## Calculated elastic constant C33 and volume per atom of crystals of space group P4mm

Set: 9 crystals of space group P4mm. Quantities: elastic constant C33 and volume per atom. Source: PBEsol calculations in the unnamed code.

| crystal | C33 (GPa) | volume per atom (Å³) |
|---|---|---|
| NbCuPtRu | 431 | 14.4 |
| Al3PtRhRu | 377 | 13.5 |
| TaAlRhRu | 310 | 14.4 |
| AlCoCuRu | 272 | 12.1 |
| TiCuAgRu | 248 | 14.3 |
| Al3NiPtRh | 225 | 13.1 |
| Al3NiAgIr | 165 | 13.7 |
| Hf2TaWN2 | 151 | 14.0 |
| RbTi2PC | 59 | 22.6 |

The volume per atom gives no useful guide to the elastic constant C33 for these crystals. Of all entries, RbTi2PC shows the largest volume per atom, 22.6 Å³. At the other end is AlCoCuRu, with 12.1 Å³.

These results say nothing about whether each crystal can be made. Some of the crystals are only known on paper.